A look at the band gaps of crystals that contain tin

Using VASP 6.6.1 and mTASK, I worked out the band gaps of 8 crystals that contain tin. The results are gathered in the table. All structures were first relaxed with HSE06, and the calculations start from those. No calculation lies behind the mean atomic mass. The formula fixes it.

<table>
<tr><th>crystal</th><th>structure</th><th>band gap (eV)</th><th>mean atomic mass (u)</th></tr>
<tr><td>MgSnBiP</td><td>I2_12_12_1</td><td>1.1</td><td>95.74</td></tr>
<tr><td>SiSn</td><td>P6_3mc</td><td>1.2</td><td>73.40</td></tr>
<tr><td>Cd2Sn2AsP3</td><td>C2</td><td>1.2</td><td>78.76</td></tr>
<tr><td>MgSnSbP</td><td>I2_12_12_1</td><td>1.7</td><td>73.94</td></tr>
<tr><td>MgSnAs2</td><td>I-42d</td><td>1.9</td><td>73.21</td></tr>
<tr><td>MgSnAsP</td><td>I2_12_12_1</td><td>2.4</td><td>62.23</td></tr>
<tr><td>CdSnO3</td><td>R3c</td><td>2.4</td><td>55.82</td></tr>
<tr><td>SrSnO3</td><td>Imma</td><td>3.4</td><td>50.87</td></tr>
</table>

As a rule of thumb, the band gap and the mean atomic mass pull in opposite directions here: where the band gap is larger, the mean atomic mass tends to be lower. The rule does not hold for MgSnSbP compared with SiSn. Its band gap is larger (1.7 eV versus 1.2 eV), but its mean atomic mass is higher (73.94 u versus 73.40 u). In the series MgSnAsP 2.4 eV, MgSnSbP 1.7 eV, MgSnBiP 1.1 eV, one element is replaced by its heavier neighbour in the same group each time, and the band gap goes down each time.